**Maximum atomic spin moment and maximum gap near the Fermi level of point defects in crystals that contain oxygen**

The workflow computed maximum atomic spin moment and maximum gap near the Fermi level for 11 point defects in crystals that contain oxygen. It used HSE06+D3(BJ) as the method and the unnamed code as the program. The results are collected in the following table. Structure relaxation was done in a separate step with PBEsol.

| crystal | crystal structure | defect | max. spin moment of an atom (μB) | max. gap near the Fermi level (eV) |
|---|---|---|---|---|
| InCuO2 | R-3m | Hg-doped, cell of 28 atoms | 0.184 | 0.913 |
| Lu2NbVO8 | I-4 | Li interstitial, cell of 25 atoms | 0.722 | 2.421 |
| ScGaIn2O6 | R3 | Hg-doped, cell of 40 atoms | 0.151 | 2.861 |
| LaLuY2O6 | Pm | Y vacancy (4-fold site), cell of 29 atoms | 0.649 | 3.446 |
| AlGaO3 | Cm | Ga vacancy (6-fold site), cell of 29 atoms | 0.645 | 3.446 |
| Ba2LaTaO6 | C2/m | Ag-doped, cell of 40 atoms | 0.336 | 3.558 |
| MgZnO2 | C2/m | Mg vacancy, cell of 47 atoms | 0.235 | 3.670 |
| TaNbAl2O8 | Cm | Cd-doped, cell of 36 atoms | 0.435 | 3.684 |
| LiTaO3 | R3c | Ti-doped, cell of 40 atoms | 0.217 | 4.647 |
| ScAlO3 | R3c | Sc vacancy, cell of 39 atoms | 0.611 | 4.908 |
| ThO2 | I4/mmm | F-doped, −2% biaxial strain in the (001) plane, cell of 24 atoms | 0.030 | 5.503 |

In this table, the maximum atomic spin moment and the maximum gap near the Fermi level show no clear relation. The maximum gap near the Fermi level is largest for F-doped ThO2 (5.503 eV) and smallest for Hg-doped InCuO2 (0.913 eV).